All net spin moment per atom and density of states near the Fermi level values in the following table come from r2SCAN+rVV10 calculations in the unnamed plane-wave code. The table covers 7 films that contain manganese. Before these calculations, I relaxed the crystal structures with a different method, PBEsol.

```
crystal       crystal structure   film  net moment per atom (μB)  DOS within 0.2 eV of the Fermi level (states/eV per atom)
Mn3Sn(0001)            P6_3/mmc  4.2 Å                      2.66                                                      0.843
ZrMn2(10-10)           P6_3/mmc  4.2 Å                      1.68                                                      0.797
MnPt3(111)           Cu3Au type  4.5 Å                      1.27                                                      0.778
MnCo2Si(110)            Heusler  3.9 Å                      1.45                                                      0.732
LaMnAs(100)              P4/nmm  6.0 Å                      0.65                                                      0.727
MgMnGe(100)              P4/nmm  3.8 Å                      1.20                                                      0.593
LaMnSi2(001)               Cmcm  4.0 Å                      0.96                                                      0.464
```

The density of states near the Fermi level ranges from 0.464 states/eV per atom for LaMnSi2(001) up to 0.843 states/eV per atom for Mn3Sn(0001). On the whole, net spin moment per atom rises with density of states near the Fermi level in this table, though not in every case. Not every pair fits. The net spin moment per atom of MnPt3(111) is smaller than that of MnCo2Si(110) (1.27 μB against 1.45 μB), although the density of states near the Fermi level of MnPt3(111) is higher (0.778 states/eV per atom against 0.732 states/eV per atom).